**Computed values: mean nearest-neighbour distance and c-axis lattice thermal conductivity at 300 K of crystals that contain sulfur**

UPET 0.3.1 was used with PET-MAD-S 1.6+D3(BJ) to calculate the mean nearest-neighbour distance and c-axis lattice thermal conductivity at 300 K of 13 crystals that contain sulfur. The table gives the results.

| crystal | mean nearest-neighbour distance (Å) | c-axis lattice thermal conductivity at 300 K (W/(m K)) |
|---|---|---|
| BeS (P-3m1) | 2.0790 | 2 |
| Ga2HgS4 (I-4) | 2.3199 | 2 |
| Ga2CdS4 (I-4) | 2.3163 | 7 |
| InAsS4 (I-4) | 2.2247 | 4 |
| GaAsS4 (I-4) | 2.1975 | 8 |
| AlAsS4 (I-4) | 2.1913 | 9 |
| LiZnPS4 (I-4) | 2.1378 | 6 |
| Mg3Te2S (I-4m2) | 2.6276 | 8 |
| HfS2 (R-3m) | 2.5408 | 2 |
| MgCdS2 (P3m1) | 2.4640 | 10 |
| CdZnS2 (P-4m2) | 2.3846 | 11 |
| MoSeS (P6_3mc) | 2.4469 | 2 |
| ZnGa2S4 (I-4) | 2.2860 | 16 |

The series AlAsS4 9 W/(m K), GaAsS4 8 W/(m K), InAsS4 4 W/(m K) replaces one element by the next one down its group. The c-axis lattice thermal conductivity at 300 K drops with every replacement. The c-axis lattice thermal conductivity at 300 K and the mean nearest-neighbour distance are not clearly related here.